Below are transverse speed of sound and elastic constant C11 for 14 crystals that contain carbon. The values come from PET-OMat-S calculations run in UPET 0.3.1.

```json
[
  {"crystal": "ZrHf2CN2", "structure": "P3m1", "transverse speed of sound (km/s)": 3.7, "C11 (GPa)": 432},
  {"crystal": "Si2SnC3", "structure": "P3m1", "transverse speed of sound (km/s)": 5.3, "C11 (GPa)": 352},
  {"crystal": "Ti2TaSiC4", "structure": "P3m1", "transverse speed of sound (km/s)": 3.4, "C11 (GPa)": 277},
  {"crystal": "Ti7C3N4", "structure": "I4mm", "transverse speed of sound (km/s)": 5.8, "C11 (GPa)": 477},
  {"crystal": "Ti2MoCN2", "structure": "I4mm", "transverse speed of sound (km/s)": 4.7, "C11 (GPa)": 489},
  {"crystal": "Ti2Nb4C3", "structure": "P-3m1", "transverse speed of sound (km/s)": 3.0, "C11 (GPa)": 352},
  {"crystal": "Fe4C", "structure": "Pm-3m", "transverse speed of sound (km/s)": 2.5, "C11 (GPa)": 314},
  {"crystal": "Ti2CrWC4", "structure": "R-3m", "transverse speed of sound (km/s)": 4.4, "C11 (GPa)": 468},
  {"crystal": "Cr4GaInC2", "structure": "P-6m2", "transverse speed of sound (km/s)": 3.6, "C11 (GPa)": 248},
  {"crystal": "TaAlSiC", "structure": "R3m", "transverse speed of sound (km/s)": 3.3, "C11 (GPa)": 283},
  {"crystal": "GePb3C2", "structure": "P6_3mc", "transverse speed of sound (km/s)": 1.5, "C11 (GPa)": 77},
  {"crystal": "GeSn2C", "structure": "P-4m2", "transverse speed of sound (km/s)": 2.3, "C11 (GPa)": 104},
  {"crystal": "Nb3VWC5", "structure": "R3m", "transverse speed of sound (km/s)": 4.3, "C11 (GPa)": 501},
  {"crystal": "TiNbWC2", "structure": "R3m", "transverse speed of sound (km/s)": 3.7, "C11 (GPa)": 427}
]
```

Crystals with a higher elastic constant C11 mostly have a higher transverse speed of sound as well. Against the trend, Ti2Nb4C3 has a higher elastic constant C11 than Cr4GaInC2, 352 GPa against 248 GPa, and a transverse speed of sound that is lower, 3.0 km/s against 3.6 km/s. The elastic constant C11 ranges from 77 GPa for GePb3C2 to 501 GPa for Nb3VWC5. Split the table into the 3 crystals that contain nitrogen and the rest. The mean elastic constant C11 is 466 GPa in the first group and 309 GPa in the second.